Minimum direct gap and volume per atom of crystals of space group Pm

For this exercise we computed the minimum direct gap and volume per atom of 8 crystals of space group Pm with r2SCAN, using VASP 6.6.1, and collected the results in the following table. The column with the mean atomic mass is derived from the formula and does not come from the calculations.

| crystal | minimum direct gap (eV) | volume per atom (Å³) | mean atomic mass (u) |
|---|---|---|---|
| GaAl3N4 | 4.15 | 10.649 | 25.84 |
| ZnAl2GeN4 | 2.00 | 10.918 | 31.00 |
| YScBN3 | 1.40 | 12.891 | 31.12 |
| Ga4SeS3 | 2.24 | 23.640 | 56.76 |
| La3YO6 | 4.41 | 15.693 | 60.16 |
| AlGa2InAs4 | 0.65 | 24.162 | 72.62 |
| AlGa2Sb3 | 0.69 | 29.086 | 88.62 |
| ZnCd3Te4 | 1.22 | 33.502 | 114.13 |

The volume per atom is largest for ZnCd3Te4, at 33.502 Å³, and smallest for GaAl3N4, at 10.649 Å³. There is a general tendency in the table for the volume per atom to increase as the mean atomic mass increases.

You can see an exception in La3YO6 and Ga4SeS3: La3YO6 has the higher mean atomic mass of the two, 60.16 u compared with 56.76 u, and still its volume per atom (15.693 Å³) is smaller than that of Ga4SeS3 (23.640 Å³). Averaged over the 3 crystals that contain nitrogen, the volume per atom comes to 11.486 Å³, compared with 25.217 Å³ for the rest of the table.